Calculated values of density, band gap and mean nearest-neighbour distance for 15 crystals of space group Fm-3m follow. Method: revPBE, program: VASP. Mean atomic mass needs no calculation. The formula fixes it.

\begin{tabular}{lrrrr}
\hline
crystal & mean atomic mass (u) & density (g/cm³) & band gap (eV) & mean nearest-neighbour distance (Å) \\
\hline
Sr2HfSnO6 & 56.8 & 6.612 & 3.651 & 2.245 \\
Ba2YNbO6 & 55.2 & 5.768 & 2.841 & 2.261 \\
Sr2ZrHfO6 & 54.1 & 6.147 & 3.502 & 2.258 \\
Sr2TiGeO6 & 39.2 & 5.396 & 2.652 & 2.108 \\
Ni3Sb & 74.5 & 9.297 & 0.000 & 2.585 \\
Ni3Pt & 92.8 & 12.278 & 0.000 & 2.536 \\
Sr2HfPbO6 & 65.7 & 7.194 & 2.127 & 2.263 \\
Sr2ZrGeO6 & 43.5 & 5.533 & 3.914 & 2.132 \\
Ni3Sn & 73.7 & 9.169 & 0.000 & 2.588 \\
CaLaRu2O6 & 47.7 & 6.298 & 0.000 & 2.153 \\
Ni3Pd & 70.6 & 9.396 & 0.000 & 2.531 \\
CaLaTi2O6 & 37.1 & 5.003 & 0.000 & 2.137 \\
Sr2OsGeO6 & 53.4 & 7.143 & 0.000 & 2.109 \\
CaLaTa2O6 & 63.7 & 7.843 & 0.000 & 2.204 \\
Sr2HfGeO6 & 52.2 & 6.728 & 4.016 & 2.128 \\
\hline
\end{tabular}

A higher mean atomic mass tends to go with a larger mean nearest-neighbour distance in this set. Sr2OsGeO6 and CaLaTi2O6 go against this: Sr2OsGeO6 has the higher mean atomic mass (53.4 u against 37.1 u), yet its mean nearest-neighbour distance is smaller, 2.109 Å against 2.137 Å. Of all entries, Ni3Sn reaches the largest mean nearest-neighbour distance (2.588 Å), while Sr2TiGeO6 has the smallest (2.108 Å). Sr2TiGeO6 2.108 Å, Sr2ZrGeO6 2.132 Å, Sr2HfGeO6 2.128 Å. The mean nearest-neighbour distance does not change in one direction down the group. As is usual for revPBE, these band gaps are likely smaller than the measured ones.